### Computed lattice parameter a, lattice parameter b and minimum direct gap of selected crystals of space group Pca2_1

The table lists the lattice parameter a, lattice parameter b and minimum direct gap of 7 crystals of space group Pca2_1. All values were calculated with PBEsol in Quantum ESPRESSO 7.5.

| crystal | a (Å) | b (Å) | minimum direct gap (eV) |
|---|---|---|---|
| ZrS2 | 6.37 | 6.012 | 1.1 |
| IrSbSe | 6.19 | 6.183 | 1.2 |
| ScAlN2 | 5.77 | 7.033 | 1.5 |
| IrSbS | 6.03 | 6.022 | 1.5 |
| InAlN2 | 5.69 | 6.740 | 1.5 |
| GaAlN2 | 5.45 | 6.292 | 3.0 |
| LiSiNO | 5.20 | 6.358 | 5.5 |

The table shows a tendency. A larger minimum direct gap usually comes with a smaller lattice parameter a. The mean minimum direct gap is 2.9 eV for the 4 crystals that contain nitrogen. For the rest it is 1.3 eV. The largest minimum direct gap in the table belongs to LiSiNO, with 5.5 eV. The smallest belongs to ZrS2, with 1.1 eV.